For 9 crystals of space group R-3m that contain carbon, the minimum optical phonon frequency and density given here were computed at the r2SCAN level using the unnamed code.

| crystal | min. optical phonon at Γ (cm⁻¹) | density (g/cm³) |
|---|---|---|
| CdCN2 | 194 | 4.79 |
| TiVC2 | 219 | 5.39 |
| ZrVC2 | 170 | 6.34 |
| ZrNbC2 | 162 | 7.15 |
| ThP2C | -305 | 7.48 |
| ScTaC2 | 175 | 8.87 |
| ThB2C | 96 | 8.89 |
| ZrHfC2 | 157 | 9.54 |
| ZrTaC2 | 143 | 10.26 |

In general, the minimum optical phonon frequency falls as the density rises, though not in every case. ZrHfC2 and ThP2C run counter to this tendency. ZrHfC2 has the higher density of the two, 9.54 g/cm³ against 7.48 g/cm³, but a higher minimum optical phonon frequency, 157 cm⁻¹ against -305 cm⁻¹. The density is highest for ZrTaC2 and lowest for CdCN2, with values of 10.26 g/cm³ and 4.79 g/cm³ respectively. The series ZrVC2 6.34 g/cm³, ZrNbC2 7.15 g/cm³, ZrTaC2 10.26 g/cm³ shows the density increasing steadily as one element moves down its group. By convention, imaginary phonon frequencies are reported in the table as negative numbers. A structure with such a frequency is not stable in its present form.